For 9 crystals of the NiAs type, the lattice parameter c, minimum optical phonon frequency and maximum zone-centre phonon frequency without LO shift were obtained from vdW-DF-C09 calculations in SIESTA and are collected in the following table.

| crystal | c (Å) | min. optical phonon at Γ (cm⁻¹) | max. phonon at Γ, no LO shift (cm⁻¹) |
|---|---|---|---|
| NiTe | 5.207 | 75.69 | 207.8 |
| CoSe | 5.220 | 100.05 | 231.6 |
| MnTe | 5.691 | 130.55 | 186.8 |
| SiGe | 6.008 | 130.88 | 243.7 |
| TiGe | 6.430 | 168.94 | 326.3 |
| TiS | 6.450 | 249.52 | 359.5 |
| TiSn | 6.750 | 121.25 | 267.5 |
| CaTe | 7.548 | 91.74 | 262.9 |
| TiSi | 8.321 | 175.48 | 441.0 |

A tendency for the minimum optical phonon frequency to be higher in crystals whose maximum zone-centre phonon frequency without LO shift is higher can be seen in the table. An exception is found for CaTe and MnTe. The maximum zone-centre phonon frequency without LO shift of CaTe is higher (262.9 cm⁻¹ against 186.8 cm⁻¹), yet its minimum optical phonon frequency is lower (91.74 cm⁻¹ against 130.55 cm⁻¹).